## Point defects in crystals that contain oxygen: maximum shift of a host atom and gap between filled and empty levels

Using VASP with PBEsol, we computed the maximum shift of a host atom and gap between filled and empty levels of 14 point defects in crystals that contain oxygen. The results are listed in the table.

```json
[
  {"crystal": "YNbO4", "crystal structure": "P2/c", "defect": "H interstitial, cell of 25 atoms", "max. shift of a host atom (Å)": 0.219, "gap between filled and empty levels (eV)": 0.0},
  {"crystal": "Na3SbO3", "crystal structure": "I-43m", "defect": "O vacancy, cell of 27 atoms", "max. shift of a host atom (Å)": 0.230, "gap between filled and empty levels (eV)": 1.2},
  {"crystal": "Ba2SrHf3O9", "crystal structure": "Cmmm", "defect": "Hf vacancy (site 1 of 2), cell of 29 atoms", "max. shift of a host atom (Å)": 0.266, "gap between filled and empty levels (eV)": 0.0},
  {"crystal": "SiGeN2O", "crystal structure": "P2_1", "defect": "Li interstitial, cell of 31 atoms", "max. shift of a host atom (Å)": 0.289, "gap between filled and empty levels (eV)": 0.0},
  {"crystal": "GaInO3", "crystal structure": "Cm", "defect": "In vacancy (4-fold site), cell of 29 atoms", "max. shift of a host atom (Å)": 0.297, "gap between filled and empty levels (eV)": 0.1},
  {"crystal": "TiSnPb2O6", "crystal structure": "Amm2", "defect": "O vacancy (site 4 of 5), cell of 29 atoms", "max. shift of a host atom (Å)": 0.314, "gap between filled and empty levels (eV)": 1.6},
  {"crystal": "LaAlO3", "crystal structure": "R-3c", "defect": "La-on-Al antisite, cell of 40 atoms", "max. shift of a host atom (Å)": 0.398, "gap between filled and empty levels (eV)": 4.3},
  {"crystal": "MgTi2CdO6", "crystal structure": "R3", "defect": "Ti vacancy (site 2 of 2), cell of 39 atoms", "max. shift of a host atom (Å)": 0.401, "gap between filled and empty levels (eV)": 0.0},
  {"crystal": "ZrHfO4", "crystal structure": "P2_1/c", "defect": "Zr vacancy, cell of 35 atoms", "max. shift of a host atom (Å)": 0.406, "gap between filled and empty levels (eV)": 0.0},
  {"crystal": "SiGeO4", "crystal structure": "I-4", "defect": "H interstitial, −2% biaxial strain in the (001) plane, cell of 31 atoms", "max. shift of a host atom (Å)": 0.581, "gap between filled and empty levels (eV)": 0.0},
  {"crystal": "MgZn2O3", "crystal structure": "I-4m2", "defect": "H interstitial, cell of 31 atoms", "max. shift of a host atom (Å)": 0.633, "gap between filled and empty levels (eV)": 0.0},
  {"crystal": "MgGaInO4", "crystal structure": "R3m", "defect": "O interstitial, cell of 29 atoms", "max. shift of a host atom (Å)": 0.817, "gap between filled and empty levels (eV)": 1.5},
  {"crystal": "CsYO2", "crystal structure": "P6_3/mmc", "defect": "O interstitial, cell of 33 atoms", "max. shift of a host atom (Å)": 0.927, "gap between filled and empty levels (eV)": 2.8},
  {"crystal": "In2SiGeO7", "crystal structure": "Cm", "defect": "In interstitial, cell of 34 atoms", "max. shift of a host atom (Å)": 1.071, "gap between filled and empty levels (eV)": 0.0}
]
```

I looked for a link between gap between filled and empty levels and maximum shift of a host atom but found none that was clear in these data. At the top end, the maximum shift of a host atom of the In interstitial in In2SiGeO7 was 1.071 Å. At the bottom end was the H interstitial in YNbO4, with a maximum shift of a host atom of 0.219 Å. The mean maximum shift of a host atom was 0.728 Å for the 3 crystals that contain indium and 0.424 Å for the remaining ones.